The Poisson's ratio, longitudinal speed of sound and Grüneisen parameter shown here for 9 crystals of space group Cm that contain phosphorus come from PET-OMAD-S calculations run in UPET 0.3.1.

```
crystal    Poisson's ratio  longitudinal speed of sound (km/s)  Grüneisen parameter at 300 K
B2PN                 0.183                                12.0                           1.0
B4P3N                0.195                                11.1                           0.9
Al2GaPN2             0.258                                 8.0                           0.7
B3SbAsP              0.207                                 7.2                           0.7
NbAsP                0.248                                 6.1                           1.2
Al2GaAs2P            0.274                                 5.6                           0.5
Al3SbAsP             0.279                                 5.5                           0.4
Al2GaSb2P            0.273                                 4.8                           0.5
Ga3SbAsP             0.246                                 4.7                           0.7
```

With 0.279, Al3SbAsP has the highest Poisson's ratio listed, while B2PN has the lowest at 0.183. Crystals with a larger Grüneisen parameter mostly have a lower Poisson's ratio. Compared with B4P3N, NbAsP has the larger Grüneisen parameter (1.2 against 0.9), yet its Poisson's ratio, at 0.248 against 0.195, is higher.

Whether every crystal listed here can actually be made is not settled by these calculations. Some are known only on paper.